The table below lists the density of states near the Fermi level and mean nearest-neighbour distance of 13 films that contain tantalum, all calculated with r2SCAN in the unnamed code.

```
crystal           crystal structure                     film  DOS within 0.2 eV of the Fermi level (states/eV per atom)  mean nearest-neighbour distance (Å)
TaSn2(101)                   I4/mcm                    8.6 Å                                                      0.451                                 2.78
Ta5CoMo4(110)                     –   9 Å, Co at the surface                                                      0.781                                 2.66
TaNb4Ru5(100)                  C2/m                    6.6 Å                                                      0.811                                 2.59
ZrTi2Ta3Si6(100)                  –  10 Å, Zr at the surface                                                      0.544                                 2.58
TaGe2(0001)                       –   9 Å, Ge at the surface                                                      0.546                                 2.57
Ti2Ta3NbSi6(100)                  –  10 Å, Nb at the surface                                                      0.569                                 2.57
Ta2AsP(11-20)                 P-6m2                    8.3 Å                                                      0.350                                 2.51
Ta2C(10-10)               CdI2 type                   13.4 Å                                                      0.554                                 2.16
TaNb2CN2(010)                  Imm2                    8.8 Å                                                      0.324                                 2.14
Ta4Mo2SiC5(100)                   –  10 Å, Mo at the surface                                                      0.323                                 2.13
TaMo3N4(10-10)                P-3m1                    4.9 Å                                                      0.409                                 2.08
TaMoCN(11-20)                 P-6m2                    9.0 Å                                                      0.484                                 2.06
TaC(110)                zinc blende                    5.1 Å                                                      0.250                                 2.03
```

The mean nearest-neighbour distance and the density of states near the Fermi level go roughly hand in hand: a larger mean nearest-neighbour distance usually comes with a higher density of states near the Fermi level. TaSn2(101) and Ti2Ta3NbSi6(100) show that the rule can fail. The mean nearest-neighbour distance is larger for TaSn2(101) (2.78 Å) than for Ti2Ta3NbSi6(100) (2.57 Å), whereas the density of states near the Fermi level is lower for TaSn2(101) (0.451 states/eV per atom) than for Ti2Ta3NbSi6(100) (0.569 states/eV per atom). Of the crystals listed, TaSn2(101) has the largest mean nearest-neighbour distance, 2.78 Å, and TaC(110) the smallest, 2.03 Å.